**Summary of estimated Vickers hardness, elastic constant C12, elastic constant C11 and volume per atom for crystals that contain aluminium**

The following table summarises estimated Vickers hardness, elastic constant C12, elastic constant C11 and volume per atom for 10 crystals that contain aluminium. The values were computed in UPET at the PET-MAD-S 1.6 level.

| crystal | estimated Vickers hardness (GPa) | C12 (GPa) | C11 (GPa) | volume per atom (Å³) |
|---|---|---|---|---|
| Al4As3P (R3m) | 6.22 | 43.2 | 133.8 | 22.3 |
| GaAlSb2 (P3m1) | 4.42 | 34.6 | 93.8 | 29.2 |
| Al2In4PN5 (P3m1) | 8.27 | 96.0 | 192.7 | 15.0 |
| AlIn6P7 (R3m) | 4.81 | 45.8 | 116.4 | 24.9 |
| AlGa2InSb4 (R3m) | 3.83 | 29.5 | 84.2 | 30.6 |
| Al3Ga2InSb6 (P31m) | 4.07 | 34.3 | 89.5 | 30.1 |
| Al2InP3 (P3m1) | 5.96 | 47.8 | 134.2 | 22.2 |
| AlIn2Sb3 (I-4m2) | 3.41 | 20.6 | 80.5 | 33.0 |
| InAlSb2 (R3m) | 3.40 | 31.2 | 80.3 | 32.1 |
| Al4GaN5 (I-4) | 19.31 | 105.0 | 331.4 | 10.6 |

Values of the elastic constant C11 range from 80.3 GPa for InAlSb2 to 331.4 GPa for Al4GaN5. The elastic constant C11 and the estimated Vickers hardness tend to rise together, with a higher elastic constant C11 usually accompanied by a higher estimated Vickers hardness. One departure from this is found for Al2InP3 compared with Al4As3P. The elastic constant C11 is higher for Al2InP3 (134.2 GPa against 133.8 GPa), but the estimated Vickers hardness is lower (5.96 GPa against 6.22 GPa). The 5 crystals that contain antimony have a mean elastic constant C11 of 85.7 GPa, the others one of 181.7 GPa.